# Data brief: lattice parameter c, Young's modulus, lattice parameter b and density of crystals of space group Cmme that contain silicon

Using PET-OMAD-S in UPET, the lattice parameter c, Young's modulus, lattice parameter b and density were calculated for 6 crystals of space group Cmme that contain silicon, and the results are tabulated below.

```
crystal  c (Å)  Young's modulus (GPa)   b (Å)  density (g/cm³)
ZrMoSi4   9.39                    206  8.1008             5.62
HfMoSi4   9.31                    236  8.1006             7.36
NbWSi4    9.15                    326  7.9565             7.76
NbMoSi4   9.14                    314  7.9596             6.02
TiWSi4    9.10                    247  7.9060             7.00
WMoSi4    9.04                    389  7.8219             8.14
```

Of all the entries, WMoSi4 has the highest density, at 8.14 g/cm³. The lowest density, 5.62 g/cm³, is found for ZrMoSi4. As a tendency, a higher Young's modulus goes with a higher density. NbMoSi4 and HfMoSi4 run against this: NbMoSi4 has the higher Young's modulus (314 GPa against 236 GPa), yet its density is lower, 6.02 g/cm³ against 7.36 g/cm³.